### Effective electron mass and mean nearest-neighbour distance of selected crystals that contain oxygen

Below are 8 crystals that contain oxygen with their effective electron mass and mean nearest-neighbour distance. The values come from PBE calculations in VASP 6.6.1. The mean atomic mass needs no calculation beyond the formula itself.

| crystal | electron mass (mₑ) | mean nearest-neighbour distance (Å) | mean atomic mass (u) |
|---|---|---|---|
| Ba2SrSn3O9 (P4/mmm) | 0.143 | 2.2457 | 57.49 |
| Cs2NaLiSiO4 (P1) | 0.444 | 2.0671 | 43.09 |
| MgSi2SnO7 (C2) | 0.449 | 1.7171 | 28.29 |
| LaY3Al4O12 (Im-3m) | 0.497 | 2.0213 | 35.28 |
| Ba4ZrTiSn2O12 (I4/mmm) | 0.293 | 2.2279 | 55.89 |
| ZrGeO4 (P-42_1m) | 0.549 | 1.9555 | 37.98 |
| BaSr2Hf3O9 (Cmmm) | 0.482 | 2.2392 | 66.14 |
| NaBiO3 (R-3) | 0.364 | 2.1820 | 55.99 |

Where the mean atomic mass is higher, the mean nearest-neighbour distance is mostly larger too. Compare ZrGeO4 with LaY3Al4O12: the mean atomic mass is 37.98 u and 35.28 u respectively, so ZrGeO4 has the higher mean atomic mass, yet its mean nearest-neighbour distance is smaller (1.9555 Å against 2.0213 Å).